The mean nearest-neighbour distance and band gap shown below for 6 crystals with the zinc-blende structure were calculated with vdW-DF-cx, with every run done in SIESTA 5.4.2.

```
crystal  mean nearest-neighbour distance (Å)  band gap (eV)
AlP                                    2.386            1.6
AlAs                                   2.479            1.5
SnC                                    2.206            0.7
GaGe                                   2.498            0.0
ZrSi                                   2.615            0.0
GaSb                                   2.676            0.0
```

The mean nearest-neighbour distance ranges from 2.206 Å for SnC to 2.676 Å for GaSb. There is a general trend for the band gap to fall as the mean nearest-neighbour distance rises, although it does not hold for every crystal. Compare AlP and SnC. The mean nearest-neighbour distance of AlP (2.386 Å) is larger than that of SnC (2.206 Å), but the band gap of AlP (1.6 eV) is larger than that of SnC (0.7 eV).